# Crystals of space group P3m1 compared by elastic constant C13, Poisson's ratio, elastic constant C11 and transverse speed of sound

For 8 crystals of space group P3m1 the table gives elastic constant C13, Poisson's ratio, elastic constant C11 and transverse speed of sound. The numbers were calculated with PET-OMAD-S, run in UPET.

| crystal | C13 (GPa) | Poisson's ratio | C11 (GPa) | transverse speed of sound (km/s) |
|---|---|---|---|---|
| MgZnTe2 | 26.05 | 0.332 | 61.7 | 1.82 |
| CdSn2Se2S | 49.62 | 0.342 | 85.6 | 1.84 |
| Ga3In3As2N4 | 67.50 | 0.322 | 155.2 | 2.60 |
| GaIn2P3 | 38.96 | 0.289 | 118.0 | 2.70 |
| Zn3BeSeS3 | 41.69 | 0.292 | 126.2 | 2.94 |
| HfNb3Si2C6 | 126.49 | 0.356 | 294.1 | 3.11 |
| Si3Ge3SnC | 39.76 | 0.251 | 154.3 | 3.33 |
| Zr3Hf2NbN6 | 136.78 | 0.254 | 446.4 | 3.83 |

On the whole, the crystals with a higher elastic constant C13 are also the ones with a higher elastic constant C11. Take CdSn2Se2S and Si3Ge3SnC: the elastic constant C13 is higher for CdSn2Se2S (49.62 GPa against 39.76 GPa), but the elastic constant C11 is lower (85.6 GPa against 154.3 GPa).